# Calculated maximum atomic spin moment, mean nearest-neighbour distance and electron affinity for films that contain oxygen

The maximum atomic spin moment, mean nearest-neighbour distance and electron affinity below were calculated for 8 films that contain oxygen with PBEsol, using the unnamed code.

```
crystal         crystal structure                    film  max. spin moment of an atom (μB)  mean nearest-neighbour distance (Å)  electron affinity (eV)
GdGaO3(001)                  C2/m                  11.6 Å                               6.7                               1.9422                   4.781
Gd2O3(0001)                 P-3m1                   5.8 Å                               6.8                               2.3005                   2.906
TiCrO4(100)                Pmn2_1                   4.4 Å                               2.0                               1.7438                   4.846
Gd2SeO2(10-11)              P-3m1                  12.0 Å                               6.8                               2.3375                   1.855
GdScO3(001)                  Pnma                  10.9 Å                               6.8                               2.0922                   2.729
MgVO3(010)                   Cmcm                  15.2 Å                               0.8                               1.8172                   3.802
NiMoO4(110)                  Cmcm                  14.1 Å                               1.6                               1.7876                   4.499
Gd2SO2(0001)                    –  12 Å, S at the surface                               6.9                               2.4363                   5.598
```

Gd2SO2(0001) tops the table in mean nearest-neighbour distance with 2.4363 Å, while TiCrO4(100) is at the bottom with 1.7438 Å. A larger mean nearest-neighbour distance tends to go with a larger maximum atomic spin moment. Compare MgVO3(010) and TiCrO4(100): the mean nearest-neighbour distance of MgVO3(010) is larger (1.8172 Å against 1.7438 Å), but its maximum atomic spin moment is smaller (0.8 μB against 2.0 μB).